## Data on degree of spin polarisation near the Fermi level and density of states near the Fermi level for crystals that contain iodine

Covered here: 13 crystals that contain iodine, each with its degree of spin polarisation near the Fermi level and density of states near the Fermi level as calculated by r2SCAN+rVV10 in VASP. Before the calculations, each structure was relaxed with rev-vdW-DF2.

```
crystal    structure  degree of spin polarisation (%)  DOS within 0.2 eV of the Fermi level (states/eV per atom)
Cr2PIBr2        Pmm2                              100                                                       0.26
Cr2AsIBr2       Pmm2                               94                                                       0.27
Cr2SeI2O        Pmm2                               90                                                       0.30
Cr2SbIBr2       Pmm2                               80                                                       0.34
Cr2BiIBr2       Pmm2                               85                                                       0.38
Fe2AsI           R3m                               36                                                       0.42
CrCuIN           R3m                               72                                                       0.46
Cr2TeI2O        Pmm2                               85                                                       0.48
CrPI           P-6m2                              100                                                       0.61
FeCuI4            Cm                               77                                                       0.70
FeI2           P-3m1                              100                                                       0.89
FeI2       CdI2 type                              100                                                       0.89
Co2SeI2O        Pmm2                               12                                                       0.89
```

Here, density of states near the Fermi level and degree of spin polarisation near the Fermi level show no consistent connection. Mean density of states near the Fermi level: 0.39 states/eV per atom for the 8 crystals that contain chromium, 0.76 states/eV per atom for the others. Along the series Cr2PIBr2 0.26 states/eV per atom, Cr2AsIBr2 0.27 states/eV per atom, Cr2SbIBr2 0.34 states/eV per atom, Cr2BiIBr2 0.38 states/eV per atom, only one element changes, moving down its group, and the density of states near the Fermi level rises at each step.